### Calculated mean nearest-neighbour distance, maximum zone-centre phonon frequency without LO shift and band gap of crystals of space group Pn-3m

The table lists mean nearest-neighbour distance, maximum zone-centre phonon frequency without LO shift and band gap for 9 crystals of space group Pn-3m, calculated with PBEsol in VASP. Unlike the other values, the mean atomic mass follows directly from the formula.

\begin{tabular}{lrrrr}
\hline
crystal & mean nearest-neighbour distance (Å) & mean atomic mass (u) & max. phonon at Γ, no LO shift (cm⁻¹) & band gap (eV) \\
\hline
SiC2N4 & 1.275 & 15.45 & 2454.89 & 4.2 \\
Li2O & 1.795 & 9.96 & 754.49 & 2.7 \\
Au2S & 2.267 & 142.00 & 409.40 & 1.9 \\
Mg3P2 & 2.590 & 26.97 & 382.72 & 1.0 \\
Mg3As2 & 2.669 & 44.55 & 355.79 & 0.6 \\
Hg3P2 & 2.701 & 132.74 & 222.72 & 0.0 \\
Ag2O & 2.037 & 77.25 & 565.87 & 0.0 \\
In2O & 2.177 & 81.88 & 318.79 & 0.0 \\
Cu3Sb2 & 2.553 & 86.83 & 217.33 & 0.0 \\
\hline
\end{tabular}

Across the table, maximum zone-centre phonon frequencies without LO shift and band gaps mostly rise together. Compare Ag2O with Mg3As2: the maximum zone-centre phonon frequency without LO shift of Ag2O is higher at 565.87 cm⁻¹ (against 355.79 cm⁻¹), but its band gap of 0.0 eV is smaller than the 0.6 eV of Mg3As2. The highest maximum zone-centre phonon frequency without LO shift belongs to SiC2N4 (2454.89 cm⁻¹), the lowest to Cu3Sb2 (217.33 cm⁻¹).